Results table: band gap and mean nearest-neighbour distance of crystals of space group P-3

For 9 crystals of space group P-3, the band gap and mean nearest-neighbour distance were calculated in VASP at the PBE level and are listed below.

```
crystal       band gap (eV)  mean nearest-neighbour distance (Å)
K2SnAs2S6             1.007                                 2.49
LaYCl6                3.764                                 2.81
K2Sr2Si2O7            3.185                                 1.91
K2Si2Pb2O7            3.100                                 1.93
CaLi2MgP2O8           5.589                                 1.72
CaMg4PbS6O24          4.901                                 1.60
Tl2SnAs2S6            0.979                                 2.48
BaLi2MgP2O8           5.694                                 1.75
BaNa2MgP2O8           5.053                                 1.81
```

By and large, band gap decreases as mean nearest-neighbour distance increases across these crystals. Against the tendency, LaYCl6 shows a larger mean nearest-neighbour distance than K2Si2Pb2O7 (2.81 Å vs. 1.93 Å), while its band gap is larger (3.764 eV vs. 3.100 eV). Band gap ranges from 0.979 eV for Tl2SnAs2S6 up to 5.694 eV for BaLi2MgP2O8.